Calculated lattice parameter b, formation energy and band gap: crystals of space group Cmm2

Here you find 6 crystals of space group Cmm2. For each of them, the lattice parameter b, formation energy and band gap were calculated with PBE+D3(BJ) in CP2K 2026.2, and the table shows the results.

| crystal | b (Å) | formation energy (eV/atom) | band gap (eV) |
|---|---|---|---|
| SiGeSn2O8 | 6.4609 | -1.769 | 1.005 |
| Zn6Cd2Te2SeS5 | 8.1192 | -0.676 | 0.898 |
| Zn3CdTeSe2S | 8.2537 | -0.607 | 0.869 |
| Zn3CdTe2Se2 | 8.5353 | -0.490 | 0.758 |
| Zn3CdTe2S2 | 8.3752 | -0.567 | 0.710 |
| Al2In2Sb3As | 8.8379 | -0.092 | 0.228 |

Of all crystals in the table, SiGeSn2O8 has the largest band gap (1.005 eV), and Al2In2Sb3As has the smallest band gap (0.228 eV). In most cases, the crystals whose lattice parameter b is larger are those whose band gap is smaller. Not every pair fits. Take Zn3CdTe2Se2 (lattice parameter b 8.5353 Å, band gap 0.758 eV) and Zn3CdTe2S2 (lattice parameter b 8.3752 Å, band gap 0.710 eV): Zn3CdTe2Se2 has the larger lattice parameter b, yet its band gap is larger. Keep in mind that these results do not show whether every crystal here can actually be made, and some are known only from calculations.